Using LDA within GPAW 26.7.0, we calculated the maximum gap near the Fermi level and change in volume per atom of 10 tellurium-doped crystals. The results are collected in the table.

| crystal | crystal structure | defect | max. gap near the Fermi level (eV) | change in volume (%) |
|---|---|---|---|---|
| CsKHI | P4mm | Te-doped, cell of 32 atoms | 2.83 | -0.16 |
| Al4AsP3 | Amm2 | Te-doped, −1.2% biaxial strain in the (001) plane, cell of 32 atoms | 0.97 | 0.64 |
| AlGaSbAs | P3m1 | Te-doped, −2% biaxial strain in the (0001) plane, cell of 36 atoms | 0.40 | 0.66 |
| Al2BiSb | R3m | Te-doped, cell of 28 atoms | 0.49 | 1.11 |
| Ga4As3P | Amm2 | Te-doped, −1.5% biaxial strain in the (001) plane, cell of 32 atoms | 0.67 | 1.52 |
| Al4As3P | Amm2 | Te-doped, cell of 32 atoms | 1.26 | 1.75 |
| B3SbAs2 | Imm2 | Te-doped, cell of 30 atoms | 0.74 | 1.89 |
| AlIn2AsP2 | P3m1 | Te-doped, cell of 24 atoms | 0.65 | 2.40 |
| Li6VBr8 | Fm-3m | Te-doped, cell of 30 atoms | 0.97 | 3.17 |
| AlGa2AsP2 | P3m1 | Te-doped, cell of 24 atoms | 1.01 | 3.42 |

The present results reveal no clear association between change in volume per atom and maximum gap near the Fermi level. The largest change in volume per atom in the table, 3.42 %, belongs to Te-doped AlGa2AsP2, and the smallest, -0.16 %, to Te-doped CsKHI.